How crystals of space group P-42m compare in Debye temperature, Poisson's ratio, shear modulus and volume per atom

What follows are the calculated Debye temperature, Poisson's ratio, shear modulus and volume per atom of 12 crystals of space group P-42m. The method was PBE, and the program was VASP 6.6.1.

```
crystal	elastic Debye temperature (K)	Poisson's ratio	shear modulus (GPa)	volume per atom (Å³)
B4SbAs2P	650	0.1492	116	14.41
B4Sb2AsP	584	0.1586	104	15.46
YAl2InN4	481	0.3283	57	13.63
Zr2HfSnO8	367	0.4019	44	11.40
AlGaIn2P4	361	0.2634	39	23.48
MgZn6CdS8	326	0.3121	28	21.22
Ga4SbAs2P	315	0.2330	38	24.50
CaZn6CdS8	285	0.3444	21	22.11
Zn4TeSeO2	266	0.3486	25	18.48
Zn4TeSe2O	261	0.3184	26	21.66
Zn2CdHgSe4	204	0.3257	20	26.76
Li2HgI4	102	0.2969	5	38.43
```

Look down the table, and a pattern appears. A higher Debye temperature generally goes with a smaller volume per atom. Compare AlGaIn2P4 with Zn4TeSeO2. The Debye temperature is 361 K for AlGaIn2P4 and 266 K for Zn4TeSeO2. The volume per atom is 23.48 Å³ for AlGaIn2P4 and 18.48 Å³ for Zn4TeSeO2. So AlGaIn2P4 has the higher Debye temperature but the larger volume per atom.

Ga4SbAs2P and Zn4TeSe2O likewise do not fit. The Debye temperature of Ga4SbAs2P (315 K) is higher than that of Zn4TeSe2O (261 K). The volume per atom of Ga4SbAs2P (24.50 Å³) is nevertheless larger than that of Zn4TeSe2O (21.66 Å³). The Debye temperature barely separates Zr2HfSnO8 (367 K) from AlGaIn2P4 (361 K). The volume per atom does, at 11.40 Å³ and 23.48 Å³.